Volume per atom and elastic constant C12 of crystals of four elements

PET-OMat-S calculations in UPET supply the volume per atom and elastic constant C12 for the 9 crystals of four elements of this table.

```
crystal              volume per atom (Å³)  C12 (GPa)
In2NiSnO6 (P-6m2)                    13.0        176
FeNi3PtIr3 (P-4m2)                   13.0        165
Ti2FeNiO6 (R3)                       10.6        148
CaZrPt6B (P4mm)                      16.3        145
TiCrSiC (R3m)                        11.9        108
FeCoAgPb (F-43m)                     16.8         96
Cd4TeSe2S (P3m1)                     30.5         35
CdPb2Te2Se (I4/mmm)                  32.4         31
MnPb2TeSe2 (P3m1)                    28.2         28
```

As a rule, the elastic constant C12 is lower where the volume per atom is larger, with some exceptions. In2NiSnO6 runs against this: its volume per atom is larger than that of Ti2FeNiO6 (13.0 Å³ against 10.6 Å³), yet its elastic constant C12 is higher (176 GPa against 148 GPa).